We calculated the lattice parameter a, Debye temperature, shear modulus and elastic constant C44 of 9 crystals with the cubic Laves structure with PBEsol in the unnamed code, and the table summarizes the results.

```
crystal   a (Å)  elastic Debye temperature (K)  shear modulus (GPa)  C44 (GPa)
LaMg2    8.6825                          243.5                   19       19.1
ThNi2    7.2121                          263.7                   48       56.0
LuAl2    7.6727                          393.2                   68       63.8
LaPt2    7.7484                          271.1                   72       86.2
ScNi2    6.8115                          455.8                   71       88.1
NbZn2    7.0248                          456.8                   97       93.2
HfFe2    6.8830                          379.7                   88      102.8
ThIr2    7.6177                          273.2                   87      108.6
HfCo2    6.7702                          404.9                  104      119.0
```

LaMg2 has the largest lattice parameter a in the table (8.6825 Å), and HfCo2 the smallest (6.7702 Å). The Debye temperature and the lattice parameter a tend to move in opposite directions here: a higher Debye temperature usually comes with a smaller lattice parameter a. LuAl2 and ThNi2 go against this trend. LuAl2 has the higher Debye temperature of the two (393.2 K against 263.7 K), yet its lattice parameter a (7.6727 Å) is larger than that of ThNi2 (7.2121 Å).